Values of defect formation energy, outward shift of the neighbours and maximum shift of a host atom are given for 9 point defects in crystals that contain phosphorus. They were obtained from SevenNet-0 calculations run in SevenNet.

```
crystal,crystal structure,defect,defect formation energy (eV),mean outward shift of neighbours (Å),max. shift of a host atom (Å)
Al4Ga3AsP6,R3m,"Ga-on-Al antisite (site 3 of 4), cell of 56 atoms",0.456,0.013,0.0
GaInAsP,R3m,"As-on-In antisite, cell of 28 atoms",0.932,-0.071,0.1
Al4As3P,Amm2,"Al vacancy (next to 3 As and 1 P), cell of 31 atoms",2.652,-0.245,0.3
Ga6AsP5,Cm,"Ga vacancy (site 3 of 6), cell of 35 atoms",1.584,-0.071,0.2
Al6Sb3As2P,P31m,"As vacancy, cell of 35 atoms",2.594,-0.502,1.8
AlGa2P3,I-4m2,"Al vacancy, cell of 29 atoms",3.409,-0.296,0.3
Al3InAs3P,Pm,"Al-on-In antisite, cell of 32 atoms",-0.659,-0.148,0.1
AlIn4P5,Cm,"In vacancy (site 1 of 4), cell of 29 atoms",2.724,-0.367,0.4
Y2PCl3,P4/mmm,"P vacancy, cell of 23 atoms",2.171,0.169,0.2
```

Of the crystals listed, the Al vacancy in AlGa2P3 has the highest defect formation energy (3.409 eV) and the Al-on-In antisite in Al3InAs3P the lowest (-0.659 eV). Crystals with a higher defect formation energy tend to have a larger maximum shift of a host atom. Counter to this, the Al vacancy in AlGa2P3 combines a higher defect formation energy than the As vacancy in Al6Sb3As2P (3.409 eV against 2.594 eV) with a smaller maximum shift of a host atom (0.3 Å against 1.8 Å). Crystals that contain arsenic (6 in the table) average 1.260 eV in defect formation energy, against 2.768 eV for the others. The defects are neutral. Their energies refer to atoms exchanged with the pure elements.